The table contains 18 crystals of space group Pmm2 that contain selenium. For each crystal it shows the Debye temperature and lattice parameter a, calculated with PET-MAD-S 1.6 in UPET.

```
crystal       elastic Debye temperature (K)   a (Å)
Hg4TeSe3                             133.11  4.4523
Hg4SeS3                              145.17  4.2396
MgHgTeSe                             147.43  4.4758
Mg2Cd4Te5Se                          162.28  4.5610
CdHgSeS                              163.61  4.2777
MgCdHg2Se4                           164.91  4.3432
ZnHgTeSe                             175.00  4.2746
Zn2Cd4Te5Se                          183.21  4.4586
Mg3CdTe3Se                           189.50  4.5018
TlCuSeS                              201.11  4.0724
Zn2Hg2SeS3                           214.58  4.0261
Mg3CdTe2SeS                          220.88  4.3492
Zn2Cd2TeSe2S                         223.83  4.1800
InCuSeS                              244.44  4.0202
ZnCdSeS                              245.76  4.0275
Mg3CdTeSeS2                          252.49  4.2187
GaCuSeS                              308.55  3.7780
AlCuSeS                              337.13  3.7515
```

Crystals with a larger lattice parameter a mostly have a lower Debye temperature. This is a tendency, not a strict rule. Compare Mg3CdTe3Se and Hg4SeS3. Mg3CdTe3Se has the larger lattice parameter a, 4.5018 Å against 4.2396 Å. Its Debye temperature, however, is higher: 189.50 K against 145.17 K. A further exception is Mg3CdTeSeS2 compared with Zn2Hg2SeS3. The lattice parameter a of Mg3CdTeSeS2 is larger (4.2187 Å versus 4.0261 Å), while its Debye temperature is higher (252.49 K versus 214.58 K). Calculations of this kind do not show whether all of these crystals can be made. Some of them exist only on paper.